SIESTA 5.4.2 was used to calculate maximum atomic spin moment, density of states near the Fermi level and work function at the PBE level for 7 sheets that contain cobalt, and the table reports the values obtained.

| crystal | max. spin moment of an atom (μB) | DOS within 0.2 eV of the Fermi level (states/eV per atom) | work function (eV) |
|---|---|---|---|
| CoPd5I2 | 2.34 | 1.2 | 4.499 |
| CoPd5Br2 | 2.33 | 1.2 | 5.198 |
| CoPd5Cl2 | 2.33 | 1.2 | 5.735 |
| FeCoO4 | 2.06 | 0.6 | 7.515 |
| CoSb2Se4 | 1.28 | 0.6 | 4.302 |
| CoSb2Te4 | 1.04 | 0.5 | 3.898 |
| CoSb2S4 | 1.11 | 0.4 | 4.619 |

In general, where the maximum atomic spin moment is larger, the density of states near the Fermi level is higher too. Compare CoSb2S4 (maximum atomic spin moment 1.11 μB, density of states near the Fermi level 0.4 states/eV per atom) with CoSb2Te4 (maximum atomic spin moment 1.04 μB, density of states near the Fermi level 0.5 states/eV per atom). Here the crystal with the larger maximum atomic spin moment has the lower density of states near the Fermi level.